**Bulk modulus, density, volume per atom and Young's modulus for a set of crystals of three elements**

The bulk modulus, density, volume per atom and Young's modulus in the following table are calculated values. They were obtained with PET-OMat-S in UPET 0.3.1 for 8 crystals of three elements.

```
crystal	structure	bulk modulus (GPa)	density (g/cm³)	volume per atom (Å³)	Young's modulus (GPa)
NbW3C4	Imm2	350.18	13.264	10.84	574.22
TaW2N3	I4/mmm	284.64	14.977	10.91	223.79
VWO4	P2_1/c	205.29	7.177	11.52	246.65
HfTiB2	P2_1/m	185.09	8.666	11.88	362.62
AlCo2Rh	Immm	184.36	8.292	12.40	206.41
CoNiSi4	P4/mmm	150.91	4.918	12.94	134.66
Hf3TiN2	Amm2	189.91	11.478	14.74	271.22
Ti2ZnPd	P4mm	125.03	7.085	15.68	138.78
```

The highest Young's modulus in the table belongs to NbW3C4 and the lowest Young's modulus to CoNiSi4. Crystals with a higher bulk modulus tend to have a higher Young's modulus as well. TaW2N3 and HfTiB2 go against this tendency. The bulk modulus is 284.64 GPa for TaW2N3 and 185.09 GPa for HfTiB2, so it is higher for TaW2N3, but the Young's modulus of TaW2N3 is lower: 223.79 GPa compared with 362.62 GPa. Averaged over the 3 crystals that contain tungsten, the Young's modulus comes to 348.22 GPa. The other crystals average 222.74 GPa.